# Calculated band gap, effective hole mass and lattice parameter a for crystals of space group F-43m that contain oxygen

For 11 crystals of space group F-43m that contain oxygen I calculated the band gap, effective hole mass and lattice parameter a with r2SCAN, using the unnamed code, and collected the results in the table below.

| crystal | band gap (eV) | hole mass (mₑ) | a (Å) |
|---|---|---|---|
| SiGe6O8 | 2.80 | 3.43 | 9.88 |
| Na4WMoO8 | 4.96 | 6.02 | 9.08 |
| Mg4TiSiO8 | 5.16 | 2.30 | 8.23 |
| TiNi4SiO8 | 2.28 | 1.49 | 8.19 |
| BaSrZrTiO6 | 2.86 | 1.24 | 8.12 |
| BaHfTiSnO6 | 2.66 | 0.85 | 8.10 |
| LaZrAlPbO6 | 3.60 | 0.88 | 7.93 |
| LaHfAlPbO6 | 3.66 | 0.89 | 7.90 |
| BaLiLuTeO6 | 3.90 | 1.09 | 7.87 |
| LaAlSnPbO6 | 3.88 | 1.16 | 7.86 |
| BaLiScTeO6 | 1.83 | 0.98 | 7.84 |

There is a general tendency for the effective hole mass to be larger when the lattice parameter a is larger, but it is a tendency, not a strict rule. BaHfTiSnO6 and LaAlSnPbO6 go against the trend. The lattice parameter a is larger for BaHfTiSnO6 (8.10 Å versus 7.86 Å), but the effective hole mass of BaHfTiSnO6 (0.85 mₑ) is smaller than that of LaAlSnPbO6 (1.16 mₑ). The mean lattice parameter a is 8.77 Å for the 3 crystals that contain silicon and 8.09 Å for all the others.